The table lists the elastic constant C11, elastic constant C44 and Debye temperature of 14 crystals that contain copper, calculated with PET-OMAD-S in UPET.

| crystal | structure | C11 (GPa) | C44 (GPa) | elastic Debye temperature (K) |
|---|---|---|---|---|
| Cu2HgBr4 | I-42m | 24 | 7 | 116.0 |
| Cu2HgI4 | I-42m | 27 | 10 | 121.5 |
| TlCuTe2 | I-42d | 56 | 21 | 158.2 |
| TiCu2HgTe4 | I-42m | 59 | 9 | 127.2 |
| NbCu3Se4 | P-43m | 77 | 18 | 232.8 |
| HfZnCu2Se4 | I-4 | 81 | 21 | 189.3 |
| CuS | zinc blende | 102 | 26 | 235.0 |
| TiAl2Cu | R3m | 135 | 53 | 386.8 |
| ZrZnCu2 | Heusler | 154 | 48 | 281.1 |
| CuAg3 | Cu3Au type | 154 | 57 | 262.5 |
| Al4CuPt | R-3m | 165 | 40 | 348.4 |
| Cu3As | Cu3Au type | 170 | 34 | 285.4 |
| Al3CuPt | P3m1 | 196 | 59 | 388.4 |
| CuAsN2 | I-42d | 216 | 81 | 478.0 |

Where the Debye temperature is higher, the elastic constant C11 is usually higher too. Compared with Cu3As, TiAl2Cu has a higher Debye temperature (386.8 K against 285.4 K) but a lower elastic constant C11 (135 GPa against 170 GPa), contrary to the trend. For the 3 crystals that contain mercury, the mean Debye temperature is 121.6 K. The remaining crystals average 295.1 K.